**Crystals of space group Pnnm that contain carbon and their lattice parameter c and lattice parameter b**

I ran 8 crystals of space group Pnnm that contain carbon through UPET at the PET-MAD-S 1.6 level. The table gives their lattice parameter c and lattice parameter b.

```
crystal  c (Å)   b (Å)
CN       2.372  5.2748
Ti2CN    2.982  5.1597
Hf2CN    3.179  5.4916
Zr2CN    3.222  5.5648
Co2C     2.847  4.3179
SnC      3.502  6.2400
Zn2C     3.322  4.7197
Mg2C3    3.721  6.4141
```

There is a rough trend. A larger lattice parameter c mostly comes with a larger lattice parameter b. The trend breaks for Zn2C and CN. Their lattice parameters c are 3.322 Å and 2.372 Å, their lattice parameters b 4.7197 Å and 5.2748 Å. So Zn2C has the larger lattice parameter c but a smaller lattice parameter b.